# Crystals that contain tantalum, Fermi velocity and density of states near the Fermi level

Listed below are the Fermi velocity and density of states near the Fermi level of 12 crystals that contain tantalum, as calculated with r2SCAN in VASP. Before these calculations, all structures were relaxed with PBE. The mean atomic mass in the table is not a calculated result. It follows directly from the formula.

| crystal | structure | mean Fermi velocity (×10⁵ m/s) | mean atomic mass (u) | DOS within 0.2 eV of the Fermi level (states/eV per atom) |
|---|---|---|---|---|
| Ta2C | CdI2 type | 4.97 | 125 | 0.222 |
| TaN | NiAs type | 5.00 | 97 | 0.243 |
| TaSi2 | I4/mmm | 8.14 | 79 | 0.262 |
| ScTaH2 | Pmmm | 3.94 | 57 | 0.299 |
| TaIr3 | Cu3Au type | 6.43 | 189 | 0.321 |
| TaMoN | R3m | 3.90 | 97 | 0.592 |
| TaAlWC | R3m | 3.95 | 101 | 0.703 |
| TaVSiC | R3m | 3.56 | 68 | 0.884 |
| TaRuW | P3m1 | 4.43 | 155 | 0.915 |
| TaCoW | P3m1 | 2.92 | 141 | 0.959 |
| TiTa | WC type | 3.30 | 114 | 1.397 |
| TiTa | Cmmm | 3.57 | 114 | 1.706 |

The density of states near the Fermi level is highest for TiTa (Cmmm) (1.706 states/eV per atom) and lowest for Ta2C (0.222 states/eV per atom). Crystals with a higher Fermi velocity mostly have a lower density of states near the Fermi level.

TaRuW and TaMoN go against this tendency. With a Fermi velocity of 4.43 ×10⁵ m/s, TaRuW is above TaMoN (3.90 ×10⁵ m/s), while the density of states near the Fermi level of TaRuW, 0.915 states/eV per atom, is higher than that of TaMoN, 0.592 states/eV per atom. TaVSiC has a Fermi velocity of 3.56 ×10⁵ m/s and TiTa (Cmmm) one of 3.57 ×10⁵ m/s, nearly the same. The density of states near the Fermi level, however, comes out as 0.884 states/eV per atom for TaVSiC and 1.706 states/eV per atom for TiTa (Cmmm).